Below, 11 crystals of space group P4/mmm are listed together with their formation energies, which were obtained from PBEsol calculations in VASP 6.6.1. The values of mean atomic mass were obtained from the formula, not from the calculations.

```json
[
  {"crystal": "Mg2TiMnO6", "mean atomic mass (u)": 24.74, "formation energy (eV/atom)": -2.2201},
  {"crystal": "Mg2MnFeO6", "mean atomic mass (u)": 25.54, "formation energy (eV/atom)": -1.6493},
  {"crystal": "MgFeO2", "mean atomic mass (u)": 28.04, "formation energy (eV/atom)": -1.6693},
  {"crystal": "ZrTiC2", "mean atomic mass (u)": 40.78, "formation energy (eV/atom)": -0.8277},
  {"crystal": "Ti2Al5Mo", "mean atomic mass (u)": 40.82, "formation energy (eV/atom)": -0.3307},
  {"crystal": "ZrNb2N3", "mean atomic mass (u)": 53.18, "formation energy (eV/atom)": -1.4520},
  {"crystal": "LaTaGe2O6", "mean atomic mass (u)": 56.11, "formation energy (eV/atom)": -1.5811},
  {"crystal": "CsRbGe2Cl6", "mean atomic mass (u)": 57.63, "formation energy (eV/atom)": -1.3562},
  {"crystal": "Mn2ZnAu", "mean atomic mass (u)": 93.06, "formation energy (eV/atom)": 0.0702},
  {"crystal": "InSnTe2", "mean atomic mass (u)": 122.18, "formation energy (eV/atom)": -0.2754},
  {"crystal": "NaPb3", "mean atomic mass (u)": 161.15, "formation energy (eV/atom)": -0.1282}
]
```

The formation energy ranges from −2.2201 eV/atom for Mg2TiMnO6 to 0.0702 eV/atom for Mn2ZnAu. A tendency is seen for the formation energy to rise with the mean atomic mass: a higher mean atomic mass mostly goes with a higher formation energy. Against the trend, a higher mean atomic mass is found for LaTaGe2O6 than for ZrTiC2 (56.11 u and 40.78 u), whereas the formation energy of LaTaGe2O6 is lower: −1.5811 eV/atom, compared with −0.8277 eV/atom. The 4 crystals that contain oxygen have a mean formation energy of −1.7799 eV/atom. For the others, the mean is −0.6143 eV/atom.